Given below are mean nearest-neighbour distance and elastic constant C11 of 11 crystals that contain tantalum, as calculated with SevenNet-l3i5 using SevenNet.

| crystal | structure | mean nearest-neighbour distance (Å) | C11 (GPa) |
|---|---|---|---|
| Sr2TaRuO6 | P4/mmm | 2.1362 | 314.9 |
| TaNbMo2P4 | P3m1 | 2.4946 | 272.8 |
| Ti3TaCo8 | R3m | 2.4819 | 283.0 |
| Ta2VWP4 | P3m1 | 2.4673 | 292.9 |
| TaGe3Sn4 | P3m1 | 2.6220 | 53.9 |
| Ta2Al3Ir | P6_3/mmc | 2.6295 | 259.0 |
| CaTaNO2 | P4/mmm | 2.1736 | 422.8 |
| Hf2Ta2NbC5 | R-3m | 2.2635 | 487.2 |
| TaSi7Ge4C4 | P3m1 | 2.1362 | 155.7 |
| Li2TaNbO6 | R-3 | 2.0090 | 244.7 |
| BaNaZrTaO6 | F-43m | 2.2021 | 333.0 |

The mean nearest-neighbour distance and the elastic constant C11 vary independently of each other in this set, as far as can be seen. A close match in mean nearest-neighbour distance is found for TaGe3Sn4 and Ta2Al3Ir, at 2.6220 Å and 2.6295 Å. In elastic constant C11 they are clearly apart, at 53.9 GPa and 259.0 GPa. The largest mean nearest-neighbour distance is found for Ta2Al3Ir (2.6295 Å), the smallest for Li2TaNbO6 (2.0090 Å).